Crystals that contain silicon and their density, mean nearest-neighbour distance and minimum direct gap

This section reports the density, mean nearest-neighbour distance and minimum direct gap of 16 crystals that contain silicon. The values were computed at the SCAN level using VASP 6.6.1.

```
crystal           density (g/cm³)  mean nearest-neighbour distance (Å)  minimum direct gap (eV)
WSi2 (P6_222)                10.1                               2.5549                      0.9
Si5Sn2Pb (P-42m)              4.8                               2.4770                      0.2
SiGe2Sn (I-42d)               4.9                               2.4681                      0.6
Si5GeSn2 (Cmm2)               4.0                               2.4380                      0.4
Si4Ge5Sn (I-4m2)              4.4                               2.4324                      0.4
Si5Ge7 (Pm)                   4.2                               2.3888                      0.7
Si7Sn (P-4m2)                 3.0                               2.3879                      0.6
SiGe2 (C2/m)                  4.4                               2.3832                      1.3
MgSiN2 (I-42d)                3.2                               1.8321                      4.3
SiGe5N8 (Pm)                  4.9                               1.8107                      2.8
SiO2 (P4_2/mnm)               4.3                               1.7595                      6.5
SiO2 (I4_1/amd)               3.9                               1.7578                      7.9
LaScSi2O7 (C2)                4.2                               1.7307                      5.5
ZrSiGeO6 (P2)                 2.9                               1.6952                      5.1
SnSiO4 (F-43m)                2.6                               1.6553                      3.7
SiO2 (P6_322)                 2.1                               1.6036                      6.2
```

The minimum direct gap ranges from 0.2 eV for Si5Sn2Pb to 7.9 eV for SiO2 (I4_1/amd). In general, the minimum direct gap falls as the mean nearest-neighbour distance rises, though not in every case.

WSi2 and Si4Ge5Sn run against this tendency. WSi2 has the larger mean nearest-neighbour distance (2.5549 Å against 2.4324 Å), yet its minimum direct gap is larger (0.9 eV against 0.4 eV). Among the 6 entries that contain oxygen, the mean minimum direct gap is 5.8 eV. Among the other entries, it is 1.2 eV.